# Density and formation energy for crystals of space group Pmm2 that contain sulfur

We calculated the density and formation energy of 15 crystals of space group Pmm2 that contain sulfur with rev-vdW-DF2, using VASP. The values are collected below. The mean atomic mass is not a calculated result. It follows from the formula.

| crystal | density (g/cm³) | formation energy (eV/atom) | mean atomic mass (u) |
|---|---|---|---|
| FeAsSO2 | 4.529 | −0.5307 | 39.0 |
| CoSbSO2 | 5.596 | −0.6111 | 49.0 |
| Nb3MoS8 | 4.600 | −1.1603 | 52.6 |
| Ni2SBr2O | 4.867 | −0.5386 | 54.2 |
| TiMnS2Br2 | 4.146 | −1.1592 | 54.5 |
| VWMo2S8 | 5.362 | −1.0186 | 56.9 |
| Zn4Se3S | 5.307 | −0.4010 | 66.3 |
| ReWMo2S8 | 6.362 | −0.8658 | 68.2 |
| Ge4Se3S | 5.208 | −0.2496 | 69.9 |
| W3MoS8 | 6.969 | −0.9877 | 75.3 |
| ReW2MoS8 | 7.020 | −0.8464 | 75.5 |
| TaW3S8 | 7.504 | −1.0187 | 82.4 |
| Sn4TeSeS2 | 5.749 | −0.4324 | 93.2 |
| W2Se3S | 8.823 | −0.6511 | 106.1 |
| Pb4TeSe2S | 7.880 | −0.5204 | 143.3 |

Of all entries, Ge4Se3S reaches the highest formation energy with −0.2496 eV/atom, while Nb3MoS8 stays at −1.1603 eV/atom, the lowest value listed. The formation energy and the mean atomic mass show no clear relation in this table. The formation energy hardly separates FeAsSO2 (−0.5307 eV/atom) from Pb4TeSe2S (−0.5204 eV/atom). The mean atomic mass does, at 39.0 u against 143.3 u. Crystals that contain selenium (5 of them) average −0.4509 eV/atom in formation energy, compared with −0.8737 eV/atom for the remaining entries.

A calculated structure is not proof that a crystal can be made. Several of the crystals here are known only from calculations.